For each of 14 films that contain phosphorus, electron affinity and minimum direct gap are given. These were obtained with WC, run in SIESTA. Relaxation of the structures was done earlier, with PBE, a different method.

| crystal | crystal structure | film | electron affinity (eV) | minimum direct gap (eV) |
|---|---|---|---|---|
| In5As2P3(100) | I-4m2 | 4.3 Å | 3.5 | 1.638 |
| Ga2AsP(11-20) | R3m | 8.0 Å | 4.0 | 1.633 |
| Al2Ga2AsP3(010) | Cm | 5.9 Å | 4.4 | 1.073 |
| ZnGeAsP(11-20) | R3m | 8.0 Å | 4.6 | 0.507 |
| AlGa2P3(11-20) | P3m1 | 3.9 Å | 3.6 | 2.098 |
| In6Sb3AsP2(10-10) | P31m | 13.4 Å | 4.1 | 0.482 |
| GaBP2(11-20) | P3m1 | 8.8 Å | 4.3 | 1.077 |
| GaAlP2(11-20) | R3m | 5.8 Å | 5.0 | 0.462 |
| In2SbP(11-20) | P3m1 | 6.7 Å | 4.2 | 1.092 |
| AlGaInP3(010) | Cm | 8.0 Å | 4.0 | 1.542 |
| Al2Ga3P5(11-20) | R3m | 5.8 Å | 5.0 | 0.501 |
| AlP(110) | zinc blende | 17.5 Å | 4.5 | 1.460 |
| Bi4PClO4(010) | C2/m | 3.9 Å | 3.4 | 1.204 |
| Al2In3As2P3(11-20) | R3m | 6.2 Å | 4.6 | 0.644 |

AlGa2P3(11-20) has the largest minimum direct gap in the table, at 2.098 eV. GaAlP2(11-20) has the smallest, at 0.462 eV. A tendency is seen: as the electron affinity rises, the minimum direct gap mostly falls. Against this trend, the minimum direct gap of AlP(110) (1.460 eV) is larger than that of In6Sb3AsP2(10-10) (0.482 eV), even though the electron affinity of AlP(110) (4.5 eV) is larger than that of In6Sb3AsP2(10-10) (4.1 eV).